I ran r2SCAN calculations in the unnamed code for 10 crystals of space group P3m1. The table gives their longitudinal speed of sound and mean nearest-neighbour distance.

| crystal | longitudinal speed of sound (km/s) | mean nearest-neighbour distance (Å) |
|---|---|---|
| SiC7 | 15.5 | 1.578 |
| MgZnCdO3 | 5.5 | 1.993 |
| GaBP2 | 7.8 | 2.083 |
| TiNbCN | 8.8 | 2.199 |
| HfTi3Al2C2 | 7.3 | 2.325 |
| TiTa3Al2C2 | 6.1 | 2.328 |
| LiCoIrSi | 6.0 | 2.359 |
| GaIn2P3 | 5.2 | 2.456 |
| Al2BiAs | 4.4 | 2.544 |
| CdHg2S3 | 3.5 | 2.557 |

SiC7 comes out with the highest longitudinal speed of sound, 15.5 km/s. At the other end is CdHg2S3, with 3.5 km/s. Mean nearest-neighbour distance and longitudinal speed of sound mostly move in opposite directions. Where the mean nearest-neighbour distance is larger, the longitudinal speed of sound is usually lower. HfTi3Al2C2 is one case that doesn't fit. Its mean nearest-neighbour distance of 2.325 Å is larger than the 1.993 Å of MgZnCdO3. Its longitudinal speed of sound of 7.3 km/s is higher than the 5.5 km/s of MgZnCdO3.